Crystals of three elements: calculated volume per atom and formation energy

The table below contains 8 crystals of three elements, together with their volume per atom and formation energy as calculated in SIESTA 5.4.2 with vdW-DF-cx.

| crystal | structure | volume per atom (Å³) | formation energy (eV/atom) |
|---|---|---|---|
| ZnCdBi4 | F222 | 32.4 | 0.181 |
| BiAsTe | P3m1 | 30.0 | -0.048 |
| TaNbW2 | P4/mmm | 16.6 | -0.080 |
| Zn2BrN | P3m1 | 17.7 | -0.383 |
| NaLi2Sb | Heusler | 20.2 | -0.612 |
| CoPtSi2 | Pmc2_1 | 13.3 | -0.634 |
| CuAsBr4 | C2/m | 26.0 | -0.639 |
| LiBiO3 | R-3 | 12.7 | -1.248 |

The volume per atom is largest for ZnCdBi4, at 32.4 Å³, and smallest for LiBiO3, at 12.7 Å³. The formation energy broadly follows the volume per atom: where the volume per atom is larger, the formation energy is mostly higher too. The tendency does not hold for every pair. For CuAsBr4, the volume per atom is larger than for TaNbW2 (26.0 Å³ and 16.6 Å³), but the formation energy is lower (-0.639 eV/atom and -0.080 eV/atom).